Table of substitution energy and distance to the site's neighbours for silver-doped crystals that contain oxygen

The table below lists 14 silver-doped crystals that contain oxygen. For each crystal it gives the substitution energy and distance to the site's neighbours. All values were calculated with r2SCAN in VASP 6.6.1.

| crystal | crystal structure | defect | substitution energy (eV) | mean distance to neighbours (Å) |
|---|---|---|---|---|
| AlCuO2 | P6_3/mmc | Ag-doped, cell of 32 atoms | 0.625 | 2.02 |
| SiO2 | C2/c | Ag-doped, cell of 24 atoms | 12.632 | 2.03 |
| Ba2CuHgO4 | P4/mmm | Ag-doped, cell of 32 atoms | 1.306 | 2.09 |
| MnAl2O4 | spinel | Ag-doped, cell of 56 atoms | 4.734 | 2.14 |
| RuO2 | P4_2/mnm | Ag-doped, cell of 24 atoms | 2.920 | 2.17 |
| Ba6Ni5O15 | R32 | Ag-doped, cell of 26 atoms | 3.912 | 2.17 |
| MgScGaO4 | R3m | Ag-doped, cell of 28 atoms | 6.900 | 2.18 |
| Mg2Zn3O5 | R3m | Ag-doped, cell of 30 atoms | 4.141 | 2.21 |
| MgZn2CdO4 | Amm2 | Ag-doped, cell of 32 atoms | 2.692 | 2.21 |
| Al2CdSO3 | R-3m | Ag-doped, cell of 28 atoms | 2.254 | 2.22 |
| Al2CdSnO6 | P-3m1 | Ag-doped, cell of 40 atoms | 2.823 | 2.24 |
| Mg4ZnO5 | R-3m | Ag-doped, cell of 40 atoms | 4.077 | 2.25 |
| Na3BiO4 | P2/c | Ag-doped, cell of 32 atoms | 2.994 | 2.46 |
| TiSnO3 | P4mm | Ag-doped, cell of 30 atoms | 1.908 | 2.57 |

The substitution energy is highest for Ag-doped SiO2. Its value is 12.632 eV. The substitution energy is lowest for Ag-doped AlCuO2. Its value is 0.625 eV. The substitution energy and the distance to the site's neighbours do not follow each other in any clear way. Knowing one does not tell you the other in this table. Two points about the defects. They carry no charge. Their energies are for atoms exchanged with the pure elements.